### Computed minimum direct gap, formation energy and density for selected crystals that contain tantalum

For this exercise, the minimum direct gap, formation energy and density of 8 crystals that contain tantalum were calculated with PW91, using SIESTA, and collected in the table below.

| crystal | structure | minimum direct gap (eV) | formation energy (eV/atom) | density (g/cm³) |
|---|---|---|---|---|
| LuTaO4 | P2_1 | 3.233 | −3.3652 | 9.783 |
| Sr2TaAlO6 | P4/mmm | 1.664 | −3.1696 | 6.412 |
| Sr2ScTaO6 | P4/mmm | 1.444 | −3.3016 | 6.066 |
| LaMg2TaO6 | R-3 | 4.266 | −3.0865 | 5.829 |
| Sr3LiTaO6 | R-3c | 3.814 | −3.0964 | 5.737 |
| Na2TaNbO6 | R3 | 2.469 | −2.6980 | 5.627 |
| LiTaO3 | Cmcm | 3.684 | −2.6652 | 5.421 |
| TaVO5 | Pmc2_1 | 1.914 | −2.6082 | 4.688 |

At one end of the range stood TaVO5, with a formation energy of −2.6082 eV/atom, the highest formation energy in the table. At the other end stood LuTaO4, with −3.3652 eV/atom. The table showed a tendency for the density to be lower in crystals whose formation energy was higher. This did not hold for Sr2TaAlO6 and Sr2ScTaO6. Although the formation energy was higher for Sr2TaAlO6 (−3.1696 eV/atom) than for Sr2ScTaO6 (−3.3016 eV/atom), the density of Sr2TaAlO6 (6.412 g/cm³) was higher than that of Sr2ScTaO6 (6.066 g/cm³). Taking only the 3 crystals that contain strontium, we obtained a mean formation energy of −3.1892 eV/atom, compared with −2.8846 eV/atom for all others.